For 7 films that contain cadmium, we calculated the electron affinity and minimum direct gap. The calculations used SCAN and were carried out in VASP. A separate method, PBEsol, was used to relax the structures first.

```json
[
  {"crystal": "Cd2SnO4(010)", "crystal structure": "–", "film": "10 Å, Cd at the surface", "electron affinity (eV)": 5.10, "minimum direct gap (eV)": 1.06},
  {"crystal": "CdPbS2(10-10)", "crystal structure": "R-3m", "film": "6.9 Å", "electron affinity (eV)": 4.30, "minimum direct gap (eV)": 1.59},
  {"crystal": "Zn2Cd3Se2S3(11-20)", "crystal structure": "R3m", "film": "8.1 Å", "electron affinity (eV)": 4.00, "minimum direct gap (eV)": 2.16},
  {"crystal": "Cd5Se2S3(11-20)", "crystal structure": "R3m", "film": "4.2 Å", "electron affinity (eV)": 3.73, "minimum direct gap (eV)": 2.36},
  {"crystal": "MgCdS2(11-20)", "crystal structure": "P3m1", "film": "8.2 Å", "electron affinity (eV)": 3.66, "minimum direct gap (eV)": 3.00},
  {"crystal": "CdTe(11-20)", "crystal structure": "wurtzite", "film": "9.2 Å", "electron affinity (eV)": 3.65, "minimum direct gap (eV)": 1.96},
  {"crystal": "CdPbO2(010)", "crystal structure": "P2_1/m", "film": "8.0 Å", "electron affinity (eV)": 2.99, "minimum direct gap (eV)": 2.43}
]
```

The electron affinity spans a range from 2.99 eV for CdPbO2(010) to 5.10 eV for Cd2SnO4(010). Look down the table, and a pattern appears. A larger minimum direct gap generally goes with a smaller electron affinity. The tendency does not hold for Cd5Se2S3(11-20) and CdTe(11-20). Of the two, Cd5Se2S3(11-20) has the larger minimum direct gap, at 2.36 eV compared with 1.96 eV. But its electron affinity of 3.73 eV is larger than the 3.65 eV of CdTe(11-20).